**Results for crystals that contain gallium: band gaps**

In this round I calculated band gaps for 12 crystals that contain gallium using FLEUR with LDA (VWN), and I list the values here. Before these calculations, the structures had been relaxed with r2SCAN+D3(BJ). The column of mean atomic mass is derived from the formula of each crystal rather than calculated.

\begin{tabular}{lrrr}
\hline
crystal & structure & band gap (eV) & mean atomic mass (u) \\
\hline
GaS & R-3m & 1.35 & 50.89 \\
GaS & P6\_3/mmc & 1.47 & 50.89 \\
Ga2SeS & R3m & 1.05 & 62.62 \\
Ga2SeS & P-3m1 & 1.09 & 62.62 \\
Ga4TeSeS2 & P3m1 & 0.29 & 68.70 \\
Ga3InSe3S & P3m1 & 0.51 & 74.12 \\
GaSe & P-6m2 & 0.73 & 74.35 \\
GaSe & C2/m & 0.60 & 74.35 \\
GaIn3Se2S2 & P3m1 & 0.50 & 79.53 \\
GaIn3TeSeS2 & P3m1 & 0.45 & 85.61 \\
Ga2TeSe & P3m1 & 0.29 & 86.50 \\
GaInTeSe & R3m & 0.35 & 97.78 \\
\hline
\end{tabular}

On the whole, a lower mean atomic mass is mostly found in the crystals whose band gap is larger. The trend does not hold for GaIn3Se2S2 and Ga4TeSeS2. Although the band gap of GaIn3Se2S2 is larger (0.50 eV compared with 0.29 eV), its mean atomic mass of 79.53 u is higher than the 68.70 u of Ga4TeSeS2. The 4 crystals that contain tellurium have a mean band gap of 0.34 eV, while the others average 0.91 eV.